### Elastic constant C11 and volume per atom of crystals that contain oxygen

This table contains calculated values of the elastic constant C11 and volume per atom for 13 crystals that contain oxygen. The calculations were made with MACE-MPA-0 in MACE.

```
crystal	C11 (GPa)	volume per atom (Å³)
ScAl2GaO6 (P-3m1)	310.44	10.258
CuHgC2O6 (R-3)	77.94	11.155
Zr2HfTaO8 (I-42m)	374.91	11.445
LiAgSb2O6 (R32)	251.47	11.834
HfO2 (P4_2/mnm)	265.29	12.737
La4Zr2SiO12 (R-3)	268.18	12.989
SrSc2SnO6 (R3)	245.87	13.372
Sc2CdPbO6 (P-6m2)	158.35	14.084
GeCO4 (F-43m)	161.23	15.284
Ba3GaO5 (I4/mcm)	85.92	18.119
Mg4Bi2O (I4/mmm)	76.79	20.298
Cs2Zn3N2O (P6/mmm)	45.42	29.343
Cs2K3AgTeO2 (P-4m2)	34.82	35.093
```

An elastic constant C11 of 374.91 GPa is calculated for Zr2HfTaO8, the highest value in the table. The lowest, 34.82 GPa, belongs to Cs2K3AgTeO2. Crystals with a higher elastic constant C11 tend to have a smaller volume per atom. An exception is La4Zr2SiO12: its elastic constant C11 is higher than that of CuHgC2O6 (268.18 GPa against 77.94 GPa), yet its volume per atom is larger (12.989 Å³ against 11.155 Å³).